**Table of surface energy, band gap and work function: films with (110) faces**

This table holds the surface energy, band gap and work function of 11 films with (110) faces. All values were computed in GPAW at the r2SCAN level.

```
crystal	crystal structure	film	surface energy (J/m²)	band gap (eV)	work function (eV)
LiIn(110)	CsCl type	9.4 Å	0.4	0.0	3.46
YPtSb(110)	half-Heusler	13.8 Å	1.2	0.0	3.58
TaAlCu2(110)	P4/mmm	4.0 Å	1.8	0.0	4.28
TiAlNi2(110)	Heusler	8.2 Å	2.0	0.0	4.30
LiGa2Ir(110)	Heusler	8.5 Å	1.1	0.0	4.34
NiH(110)	rock salt	6.5 Å	1.8	0.0	4.42
TiFe(110)	CsCl type	16.5 Å	2.9	0.0	4.52
WMo(110)	CsCl type	17.8 Å	3.3	0.0	4.63
NbAlRu2(110)	P4/mmm	6.5 Å	2.5	0.0	4.66
AlRe2B2(110)	Cmmm	11.7 Å	2.9	0.0	4.85
PtRu(110)	P4/mmm	9.5 Å	2.6	0.0	5.28
```

The surface energy is highest for WMo(110) (3.3 J/m²) and lowest for LiIn(110) (0.4 J/m²). The work function and the surface energy tend to go together. A larger work function usually comes with a higher surface energy.

Compare PtRu(110) and WMo(110): the work function is 5.28 eV for PtRu(110) and 4.63 eV for WMo(110), while the surface energy is 2.6 J/m² and 3.3 J/m². So here the larger work function goes with the lower surface energy. LiGa2Ir(110) and TaAlCu2(110) likewise do not follow the pattern. LiGa2Ir(110) has a larger work function than TaAlCu2(110) (4.34 eV and 4.28 eV), while its surface energy is lower, at 1.1 J/m² for LiGa2Ir(110) and 1.8 J/m² for TaAlCu2(110).